Using UPET 0.3.1 at the PET-OMat-S level, we calculated the elastic constant C13, maximum zone-centre phonon frequency without LO shift and elastic constant C33 of 8 crystals that contain hafnium. The results are tabulated below. The mean atomic mass is derived from the formula alone and is included for reference.

| crystal | structure | C13 (GPa) | max. phonon at Γ, no LO shift (cm⁻¹) | C33 (GPa) | mean atomic mass (u) |
|---|---|---|---|---|---|
| Zr2HfNbO8 | P-4m2 | 54 | 673.43 | 249.51 | 48.5 |
| Hf5VC4 | P-3m1 | 55 | 636.39 | 322.71 | 99.1 |
| HfSi5C6 | P3m1 | 61 | 875.13 | 464.60 | 32.6 |
| Zr3Hf2N5 | I4/mmm | 116 | 503.42 | 501.27 | 70.1 |
| Hf8N5 | P-4m2 | 120 | 551.40 | 298.56 | 115.2 |
| HfTaNbN3 | I4mm | 129 | 594.96 | 458.60 | 82.4 |
| ZrHfTi2Mo8 | P3m1 | 141 | 325.38 | 265.42 | 94.4 |
| ZrHfTi2Re8 | P3m1 | 197 | 259.83 | 367.83 | 154.6 |

There is a broad tendency for a higher elastic constant C13 to go with a lower maximum zone-centre phonon frequency without LO shift. For HfTaNbN3 and Zr3Hf2N5 the pattern is reversed: HfTaNbN3 has the higher elastic constant C13 (129 GPa vs 116 GPa) but the higher maximum zone-centre phonon frequency without LO shift (594.96 cm⁻¹ vs 503.42 cm⁻¹).